## Extinction coefficient at 193 nm and Debye temperature for a set of crystals that contain nitrogen

The extinction coefficient at 193 nm and Debye temperature given here for 9 crystals that contain nitrogen are calculated values, obtained with r2SCAN in VASP 6.6.1.

```
crystal,structure,extinction coefficient at 193 nm,elastic Debye temperature (K)
CdCN2,R-3m,1.21,315.2
Al6As5N,P31m,2.73,444.5
CuAsN2,I-42d,1.41,511.6
ScN,zinc blende,2.57,511.9
YScC3N6,Cm,1.01,578.2
ZrN,rock salt,1.43,669.6
Mg3BN3,P4/mmm,0.76,694.8
Al6AsN5,P31m,1.11,786.0
AlN,wurtzite,0.18,967.7
```

As a rule, crystals whose Debye temperature is higher have a lower extinction coefficient at 193 nm. One departure is seen for ScN, whose Debye temperature of 511.9 K is higher than the 315.2 K of CdCN2, while its extinction coefficient at 193 nm of 2.57 is higher than the 1.21 of CdCN2.